The table below holds the bulk modulus and cohesive energy for 8 crystals of two elements. All values are computed with LDA in the unnamed code.

| crystal | structure | bulk modulus (GPa) | cohesive energy (eV/atom) |
|---|---|---|---|
| WB | Cmcm | 374 | 9.08 |
| TaP | I4_1md | 226 | 8.05 |
| ZrRu | CsCl type | 211 | 8.74 |
| NiAl | CsCl type | 186 | 5.75 |
| AlPd | CsCl type | 183 | 5.46 |
| SrF2 | fluorite | 85 | 5.96 |
| YGa2 | AlB2 type | 84 | 4.68 |
| TeO2 | P2_12_12_1 | 30 | 4.92 |

Of all the crystals here, WB has the highest bulk modulus (374 GPa) and TeO2 the lowest bulk modulus (30 GPa). Most crystals with a higher cohesive energy also come out with a higher bulk modulus. This does not hold for ZrRu and TaP: ZrRu has the higher cohesive energy of the two, 8.74 eV/atom against 8.05 eV/atom, and still the lower bulk modulus, 211 GPa against 226 GPa.